### Table of maximum zone-centre phonon frequency without LO shift, minimum optical phonon frequency and density for crystals of two elements

This table gives calculated maximum zone-centre phonon frequency without LO shift, minimum optical phonon frequency and density for 7 crystals of two elements. The method is PBEsol, and the program is VASP.

```
crystal,structure,"max. phonon at Γ, no LO shift (cm⁻¹)",min. optical phonon at Γ (cm⁻¹),density (g/cm³)
NaPb3,Cu3Au type,144.83,52.6,9.4
Cd4Ni,I4/mmm,204.42,51.4,7.9
V3Cu,Pm-3n,295.91,144.7,7.1
GeSn2,fluorite,125.10,90.9,6.4
BaGa2,P6/mmm,199.79,78.7,5.5
Si3Ge,Pmn2_1,493.66,96.0,3.2
Ca2Si,antifluorite,222.00,192.7,2.0
```

NaPb3 has the highest density in the table, 9.4 g/cm³, and Ca2Si has the lowest, at 2.0 g/cm³. There is a tendency for the density to be lower in crystals whose minimum optical phonon frequency is higher. The tendency does not hold for V3Cu and BaGa2. The minimum optical phonon frequency of V3Cu is higher (144.7 cm⁻¹ against 78.7 cm⁻¹), but its density is higher (7.1 g/cm³ against 5.5 g/cm³).